A table of density and volume per atom for crystals of three elements

We worked through 10 crystals of three elements in the unnamed code, computing the density and volume per atom of each with PBE, and the results went into the table below.

```
crystal   structure  density (g/cm³)  volume per atom (Å³)
Nb2PtSe5       C2/c             6.45                 24.96
GaBiSe3      I4/mcm             6.91                 24.77
NaBe5H       P6/mmm             0.78                 20.99
Zr2AlN3      I4/mmm             6.23                 11.17
LaNiI        P4/mmm             6.34                 28.32
TiWN          P-6m2             9.81                 13.87
Ti3TaGe8       C222             7.73                 16.20
ScSi4O       P6/mmm             3.10                 15.47
NaRuS3         P4mm             3.26                 22.43
Li5GaSb2      F-43m             1.71                 42.32
```

The densities and volumes per atom in the table did not line up in any clear way. The rule we used was density = mean atomic mass / volume per atom. With u and Å³ as units, we multiplied by 1.6605 to get g/cm³. Zr2AlN3 had a density of 6.23 g/cm³ and LaNiI one of 6.34 g/cm³, nearly equal, yet the volume per atom of Zr2AlN3 was 11.17 Å³ and that of LaNiI was 28.32 Å³.